For 12 films that contain silicon, the mean nearest-neighbour distance and surface energy given here were obtained from calculations with PET-OMAD-S, performed in UPET 0.3.1.

```
crystal,crystal structure,film,mean nearest-neighbour distance (Å),surface energy (J/m²)
SnSiO4(010),Cmmm,12.9 Å,1.8470,1.2
Ta3SiGe5(001),C2,13.5 Å,2.6114,1.7
CdSiAs2(110),I-42d,4.2 Å,2.3717,0.5
Ge2SiN4(010),P2_1/m,6.0 Å,1.7230,2.2
ZnSiSb2(11-20),R3m,4.3 Å,2.5173,0.5
ZrWSi2(010),Pmc2_1,14.9 Å,2.5125,2.2
WSi2(110),I4/mmm,9.1 Å,2.5271,2.3
SiGeO4(010),Cmmm,12.4 Å,1.7964,1.1
Mg2Si(110),antifluorite,4.5 Å,2.6704,0.8
HfTi2Si3C6(010),Cm,9.7 Å,1.9093,1.9
TiTaSi2(010),P-6m2,8.7 Å,2.5689,1.9
TiTaSi3Ge(100),C2,8.5 Å,2.5518,2.0
```

Among the crystals in the table, Mg2Si(110) has the largest mean nearest-neighbour distance, at 2.6704 Å, and Ge2SiN4(010) has the smallest mean nearest-neighbour distance, at 1.7230 Å. Within this table, the surface energy and the mean nearest-neighbour distance show no clear relation to each other.